## Elastic constant C12 and elastic constant C33 of crystals of three elements from calculation

Here I collect 14 crystals of three elements and give their elastic constant C12 and elastic constant C33, each calculated with PET-OMat-S using UPET.

\begin{tabular}{lrrr}
\hline
crystal & structure & C12 (GPa) & C33 (GPa) \\
\hline
PdRuMo2 & P4/mmm & 324.8 & 299.97 \\
TaCoW & P3m1 & 256.9 & 381.37 \\
PtIrSi2 & P4/mmm & 191.5 & 249.29 \\
InNi4Ge & P-6m2 & 179.2 & 281.09 \\
NbWSi & P-62m & 157.1 & 301.38 \\
Al3Ni2Cu3 & P4mm & 149.2 & 199.87 \\
Mn2PdIr & P4/mmm & 116.0 & 183.06 \\
ZrNbH4 & R-3m & 108.9 & 213.47 \\
Fe2Co2Pd3 & I4mm & 87.4 & 216.44 \\
V3As2Se3 & P-62m & 82.5 & 69.33 \\
ZrMnC & I-4m2 & 81.4 & 193.16 \\
BeGeAs2 & I-42d & 45.1 & 116.94 \\
CdHgS2 & R3m & 39.5 & 85.04 \\
ZnSiSb2 & I-42d & 34.6 & 78.51 \\
\hline
\end{tabular}

As a tendency, the elastic constant C33 and the elastic constant C12 rise together in this table. NbWSi and PtIrSi2 go against this: with 301.38 GPa against 249.29 GPa, NbWSi has the higher elastic constant C33, while its elastic constant C12 (157.1 GPa) is lower than that of PtIrSi2 (191.5 GPa). In elastic constant C33, PdRuMo2 and NbWSi are nearly twins (299.97 GPa and 301.38 GPa). In elastic constant C12 they are not, with 324.8 GPa for PdRuMo2 and 157.1 GPa for NbWSi. The elastic constant C33 ranges from 69.33 GPa for V3As2Se3 to 381.37 GPa for TaCoW.